## Calculated volume per atom and density for crystals that contain yttrium

The volume per atom and density below were calculated for 16 crystals that contain yttrium with PET-OMAD-S, using UPET. Unlike the other columns, the mean atomic mass is taken from the formula.

```json
[
  {"crystal": "Y3AgTeSeS3 (P-6)", "volume per atom (Å³)": 36.14, "mean atomic mass (u)": 75.3, "density (g/cm³)": 3.46},
  {"crystal": "YTaO4 (Imm2)", "volume per atom (Å³)": 21.71, "mean atomic mass (u)": 55.6, "density (g/cm³)": 4.26},
  {"crystal": "YScAlN3 (C2/m)", "volume per atom (Å³)": 11.55, "mean atomic mass (u)": 33.8, "density (g/cm³)": 4.86},
  {"crystal": "Y3ScO6 (R3)", "volume per atom (Å³)": 13.50, "mean atomic mass (u)": 40.8, "density (g/cm³)": 5.01},
  {"crystal": "YAl4Ni3 (Im-3m)", "volume per atom (Å³)": 14.77, "mean atomic mass (u)": 46.6, "density (g/cm³)": 5.24},
  {"crystal": "Y3Ge6N11 (P4bm)", "volume per atom (Å³)": 13.26, "mean atomic mass (u)": 42.8, "density (g/cm³)": 5.36},
  {"crystal": "LaY2 (P-6m2)", "volume per atom (Å³)": 32.31, "mean atomic mass (u)": 105.6, "density (g/cm³)": 5.43},
  {"crystal": "YGa3N4 (Cm)", "volume per atom (Å³)": 12.93, "mean atomic mass (u)": 44.3, "density (g/cm³)": 5.68},
  {"crystal": "Y2GaInAs4 (P4/mmm)", "volume per atom (Å³)": 23.00, "mean atomic mass (u)": 82.8, "density (g/cm³)": 5.98},
  {"crystal": "YScGa2N4 (Cm)", "volume per atom (Å³)": 11.39, "mean atomic mass (u)": 41.2, "density (g/cm³)": 6.00},
  {"crystal": "Y3ScIn2N6 (Pmmm)", "volume per atom (Å³)": 13.30, "mean atomic mass (u)": 52.1, "density (g/cm³)": 6.51},
  {"crystal": "Y5Pb3 (P6_3/mcm)", "volume per atom (Å³)": 28.40, "mean atomic mass (u)": 133.3, "density (g/cm³)": 7.79},
  {"crystal": "YScGaAu (P-43m)", "volume per atom (Å³)": 20.44, "mean atomic mass (u)": 100.1, "density (g/cm³)": 8.14},
  {"crystal": "YGaPb (P-62m)", "volume per atom (Å³)": 24.13, "mean atomic mass (u)": 121.9, "density (g/cm³)": 8.39},
  {"crystal": "Y2Zn2AuPt (P4mm)", "volume per atom (Å³)": 19.14, "mean atomic mass (u)": 116.8, "density (g/cm³)": 10.13},
  {"crystal": "YOs2 (P6_3/mmc)", "volume per atom (Å³)": 17.52, "mean atomic mass (u)": 156.5, "density (g/cm³)": 14.83}
]
```

On the whole, the volume per atom is larger where the mean atomic mass is higher. YOs2 goes against this: its mean atomic mass is higher than that of Y3AgTeSeS3 (156.5 u against 75.3 u), yet its volume per atom is smaller (17.52 Å³ against 36.14 Å³). Y3AgTeSeS3 has the largest volume per atom in the table, 36.14 Å³, and YScGa2N4 the smallest volume per atom, 11.39 Å³. Calculations like these leave open whether all the crystals can be made. Some of them exist only on paper.